Using ABINIT and revPBE, the density and mean nearest-neighbour distance were calculated for 8 crystals of the CsCl type. The results are tabulated below.

```
crystal  density (g/cm³)  mean nearest-neighbour distance (Å)
MgAu                 9.9                               2.8865
ScPt                10.9                               2.8773
MgAg                 5.7                               2.9190
TaMo                13.5                               2.8073
AlIr                13.1                               2.6201
MgPd                 6.5                               2.7864
AlRh                 7.9                               2.6113
BeAl                 2.4                               2.5294
```

No clear relation between the mean nearest-neighbour distance and the density is apparent in this table. With mean nearest-neighbour distances of 2.6201 Å and 2.6113 Å, AlIr and AlRh are nearly alike in this respect, but their densities, 13.1 g/cm³ and 7.9 g/cm³, are clearly apart. The mean nearest-neighbour distance is largest for MgAg and smallest for BeAl, with values of 2.9190 Å and 2.5294 Å respectively.